Below are 10 films with (11-20) faces. For each, mean nearest-neighbour distance, electron affinity, band gap and surface energy were computed with PBE+D3(BJ) in SIESTA 5.4.2.

```
crystal         crystal structure    film  mean nearest-neighbour distance (Å)  electron affinity (eV)  band gap (eV)  surface energy (J/m²)
ZnCdO2(11-20)                 R3m   8.4 Å                                2.001                    4.62           0.88                   1.07
In2AsP(11-20)                 R3m   8.6 Å                                2.587                    3.80           1.13                   0.73
Al2PN(11-20)                  R3m   6.9 Å                                1.986                    3.70           1.44                   0.89
ZnHgSeS(11-20)               P3m1   8.3 Å                                2.418                    4.33           1.62                   0.43
Cd2SeS(11-20)                P3m1   8.6 Å                                2.550                    4.19           1.87                   0.46
Ag2BrCl(11-20)               R-3m   3.9 Å                                2.628                    4.19           1.90                   0.45
CdSe(11-20)              wurtzite   6.4 Å                                2.640                    3.98           1.90                   0.46
ZnSe(11-20)              wurtzite  11.9 Å                                2.446                    3.68           2.09                   0.56
ZnCdTe2(11-20)                R3m   4.5 Å                                2.667                    2.96           2.36                   0.40
RbLaCl4(11-20)               R-3m  10.2 Å                                2.875                    2.74           3.85                   0.30
```

At the top for surface energy stands ZnCdO2(11-20), with 1.07 J/m². At the bottom stands RbLaCl4(11-20), with 0.30 J/m². Crystals with a higher surface energy tend to have a smaller band gap. ZnSe(11-20) breaks the tendency. With 0.56 J/m², its surface energy is higher than the 0.43 J/m² of ZnHgSeS(11-20). Its band gap of 2.09 eV is larger than the 1.62 eV of ZnHgSeS(11-20).